### Computed values of maximum gap near the Fermi level and maximum atomic spin moment for point defects in crystals that contain gallium

The following table contains maximum gap near the Fermi level and maximum atomic spin moment for 10 point defects in crystals that contain gallium. The values were calculated with VASP at the HSE06 level. The calculations were performed on structures previously relaxed at the PBEsol level.

| crystal | crystal structure | defect | max. gap near the Fermi level (eV) | max. spin moment of an atom (μB) |
|---|---|---|---|---|
| Al3GaO6 | R3 | Ti-doped, cell of 40 atoms | 3.277 | 0.91 |
| GaAlN2 | R-3m | N interstitial, cell of 33 atoms | 2.333 | 0.21 |
| Al2GaN3 | P3m1 | Al vacancy (site 4 of 4), cell of 47 atoms | 1.566 | 0.53 |
| AlGa3SbAs2P | Cm | P interstitial, cell of 33 atoms | 0.844 | 0.25 |
| Ga2CuAgO4 | P-6m2 | Ga vacancy, cell of 31 atoms | 0.745 | 0.31 |
| AlGaSbP | P3m1 | 11.1% Hg | 0.526 | 0.17 |
| GaAlP2 | P3m1 | O-doped, cell of 36 atoms | 0.716 | 0.15 |
| Al5GaSb6 | Cm | Sb vacancy (site 6 of 6), cell of 35 atoms | 0.384 | 0.07 |
| Ga3AlAs4 | Amm2 | As vacancy (next to 2 Al and 2 Ga), cell of 31 atoms | 0.645 | 0.07 |
| GaAl3N4 | Pm-3m | Ti-doped, cell of 32 atoms | 2.893 | 0.82 |

Crystals with a larger maximum atomic spin moment tend to have a larger maximum gap near the Fermi level as well. An exception is formed by the Ga vacancy in Ga2CuAgO4 and the N interstitial in GaAlN2: the maximum atomic spin moment of the Ga vacancy in Ga2CuAgO4 (0.31 μB) is larger than that of the N interstitial in GaAlN2 (0.21 μB), yet its maximum gap near the Fermi level (0.745 eV) is smaller than that of the N interstitial in GaAlN2 (2.333 eV). When the 3 crystals that contain nitrogen are taken separately, their mean maximum gap near the Fermi level is 2.264 eV, against 1.020 eV for all others.